Films with (100) faces that contain oxygen: minimum direct gap, electron affinity and surface energy

The table lists the minimum direct gap, electron affinity and surface energy of 18 films with (100) faces that contain oxygen. The values were calculated with LDA in CP2K.

```
crystal,crystal structure,film,minimum direct gap (eV),electron affinity (eV),surface energy (J/m²)
CaSO4(100),Cmcm,3.5 Å,5.08,2.305,0.509
SiO2(100),rutile,12.7 Å,4.86,4.165,1.744
Al2O3(100),C2/m,22.7 Å,4.70,2.560,0.945
LaAlO3(100),I4/mcm,5.4 Å,3.82,2.390,1.552
ZrO2(100),P4_2/nmc,3.6 Å,3.59,2.967,1.218
SiGeN2O(100),P2_1,19.1 Å,3.46,3.804,1.897
SiGeO4(100),P-42_1m,4.3 Å,3.38,5.654,1.440
AlGaO3(100),C2/m,11.8 Å,3.37,4.113,0.723
BSbO4(100),I-4,4.8 Å,3.31,3.171,1.125
BiPO4(100),Cmcm,10.5 Å,3.10,4.721,0.556
TiO2(100),Pbcn,9.1 Å,2.40,5.653,1.657
KLaTi2O6(100),I-42m,8.2 Å,2.34,4.167,1.283
Ga2O3(100),C2/m,12.1 Å,2.21,5.191,0.770
HgSO4(100),Pmn2_1,6.6 Å,2.09,6.109,0.473
Bi2SO2(100),I4/mmm,7.6 Å,1.58,3.812,0.689
TiSiO4(100),Cmmm,15.7 Å,0.84,6.990,1.149
VAlO4(100),I-4m2,5.5 Å,0.72,6.885,1.050
SnSiO4(100),Pmn2_1,7.4 Å,0.54,6.197,1.985
```

The minimum direct gap ranges from 0.54 eV for SnSiO4(100) to 5.08 eV for CaSO4(100). The table shows a tendency. The larger the minimum direct gap, the smaller the electron affinity, in most cases. The tendency does not hold for SiGeO4(100) and Bi2SO2(100). The minimum direct gap of SiGeO4(100) is larger: 3.38 eV against 1.58 eV. But its electron affinity is larger: 5.654 eV against 3.812 eV.